Calculated density and net spin moment per atom of crystals that contain nickel

We calculated the density and net spin moment per atom of 8 crystals that contain nickel with LDA, using VASP 6.6.1, and list them in the following table.

```json
[
  {"crystal": "FeNi2Pt", "structure": "Pmmm", "density (g/cm³)": 13.2, "net moment per atom (μB)": 1.0},
  {"crystal": "CoNiGe2", "structure": "P4/mmm", "density (g/cm³)": 9.2, "net moment per atom (μB)": 0.0},
  {"crystal": "Al2GaNi9", "structure": "P4/mmm", "density (g/cm³)": 8.5, "net moment per atom (μB)": 0.1},
  {"crystal": "Al2Co3Ni3", "structure": "P-6m2", "density (g/cm³)": 8.0, "net moment per atom (μB)": 0.5},
  {"crystal": "Fe2CoNiB4", "structure": "Pm", "density (g/cm³)": 7.6, "net moment per atom (μB)": 0.1},
  {"crystal": "MnFe2NiB4", "structure": "Pm", "density (g/cm³)": 7.3, "net moment per atom (μB)": 0.4},
  {"crystal": "Al2CoNi", "structure": "P4/mmm", "density (g/cm³)": 6.4, "net moment per atom (μB)": 0.0},
  {"crystal": "ZnNi2O4", "structure": "spinel", "density (g/cm³)": 6.2, "net moment per atom (μB)": 0.3}
]
```

The mean net spin moment per atom is 0.5 μB among the 3 crystals that contain iron and 0.2 μB among the rest. The table shows no clear relation between density and net spin moment per atom.